## Results for crystals that contain scandium: mean nearest-neighbour distance, Young's modulus and elastic constant C12

The table lists mean nearest-neighbour distance, Young's modulus and elastic constant C12 for 6 crystals that contain scandium, all calculated with r2SCAN+SOC in VASP.

```
crystal,structure,mean nearest-neighbour distance (Å),Young's modulus (GPa),C12 (GPa)
ScF3,ReO3 type,2.0210,113.97,19
ScAl3,Cu3Au type,2.8891,182.96,44
ScIn3,Cu3Au type,3.1787,66.49,45
Sc2AlGaN4,P4/mmm,2.1412,391.74,57
Sc2AlInN4,P4/mmm,2.1062,347.82,67
ScN,rock salt,2.2538,401.74,111
```

At the top of the range in elastic constant C12 stood ScN with 111 GPa, and at the bottom ScF3 with 19 GPa. In most pairs of crystals, the one with the higher Young's modulus also had the higher elastic constant C12. ScF3 and ScIn3 did not fit the tendency. ScF3 had the higher Young's modulus, 113.97 GPa against 66.49 GPa, and still the lower elastic constant C12, 19 GPa against 45 GPa. Crystals that contain nitrogen, 3 in all, averaged 78 GPa in elastic constant C12, against 36 GPa for the remaining ones.